**Maximum atomic spin moment and maximum shift of a host atom of nitrogen interstitials**

The table below gives the maximum atomic spin moment and maximum shift of a host atom of 15 nitrogen interstitials. All values come from PBE calculations carried out in VASP.

| crystal | crystal structure | defect | max. spin moment of an atom (μB) | max. shift of a host atom (Å) |
|---|---|---|---|---|
| InNi3 | Cu3Au type | N interstitial, cell of 33 atoms | 0.0 | 0.04 |
| MnNi3 | Cu3Au type | N interstitial, cell of 33 atoms | 3.3 | 0.07 |
| EuAl9Co2 | P6/mmm | N interstitial, cell of 25 atoms | 6.5 | 0.11 |
| Fe | bcc | N interstitial, cell of 33 atoms | 2.3 | 0.33 |
| Si2GeN4 | Pm | N interstitial, cell of 29 atoms | 0.3 | 0.59 |
| Al4GaN5 | C2/m | N interstitial, cell of 31 atoms | 0.2 | 0.59 |
| Sc3InN4 | I4/mmm | N interstitial, cell of 33 atoms | 0.2 | 0.60 |
| ScN | I4/mmm | N interstitial, −3% biaxial strain in the (001) plane, cell of 33 atoms | 0.2 | 0.61 |
| Al2GaBN4 | Aem2 | N interstitial, cell of 33 atoms | 0.5 | 0.64 |
| TiO2 | P4_2/mnm | N interstitial, cell of 25 atoms | 0.4 | 0.69 |
| Al3InN4 | P-43m | N interstitial, cell of 33 atoms | 0.3 | 0.71 |
| ScAlGaN3 | P3m1 | N interstitial, cell of 37 atoms | 0.4 | 0.72 |
| Co3O4 | Fd-3m | N interstitial, cell of 29 atoms | 2.3 | 0.80 |
| Si3N4 | P6_3/m | N interstitial, cell of 29 atoms | 0.3 | 0.80 |
| YN | zinc blende | N interstitial, cell of 33 atoms | 0.2 | 1.00 |

Among these crystals, the N interstitial in YN has the largest maximum shift of a host atom, 1.00 Å, and the N interstitial in InNi3 the smallest, 0.04 Å. In this table the maximum shift of a host atom and the maximum atomic spin moment show no clear relation. For the 9 crystals that contain nitrogen, the maximum shift of a host atom averages 0.70 Å. The remaining crystals average 0.34 Å.